For 12 crystals that contain tantalum, we calculated the density and mean nearest-neighbour distance with MACE-MPA-0, using MACE 0.3.16. The results are collected in the table. The mean atomic mass follows from the formula of each crystal, so it is not a calculated result.

| crystal | structure | density (g/cm³) | mean atomic mass (u) | mean nearest-neighbour distance (Å) |
|---|---|---|---|---|
| TaVS4 | Cmmm | 5.250 | 60.0 | 2.3712 |
| Ti3TaSi8 | Pmm2 | 5.280 | 45.8 | 2.4996 |
| Na2TaNbO6 | Cm | 5.360 | 41.6 | 2.0447 |
| SrLi2TaNbO7 | P4/mmm | 5.434 | 40.6 | 2.0600 |
| Sr3TaNb2O9 | P-3m1 | 6.332 | 51.6 | 2.1913 |
| TaO2 | I4_1/amd | 9.545 | 71.0 | 2.0218 |
| ZrTaNb2W2 | Pmma | 12.180 | 137.6 | 2.8328 |
| TaMn2 | P6_3/mmc | 12.341 | 96.9 | 2.5011 |
| Hf2Ta3NbC6 | Pm | 12.717 | 88.7 | 2.2488 |
| TaCo | WC type | 13.613 | 119.9 | 2.6443 |
| HfTa5N6 | P-6m2 | 14.867 | 97.3 | 2.2136 |
| Ta12Ga3Ge | Fm-3 | 15.276 | 153.3 | 2.5989 |

With 2.8328 Å, the mean nearest-neighbour distance of ZrTaNb2W2 is the largest in this table. The mean nearest-neighbour distance of TaO2, 2.0218 Å, is the smallest. Crystals with a larger mean nearest-neighbour distance tend to have a higher mean atomic mass as well. One exception is Ti3TaSi8, whose mean nearest-neighbour distance of 2.4996 Å is larger than the 2.0218 Å of TaO2, whilst its mean atomic mass, 45.8 u, is lower than 71.0 u. Calculations of this kind do not tell us whether all of these crystals can be made. Some of them exist only on paper.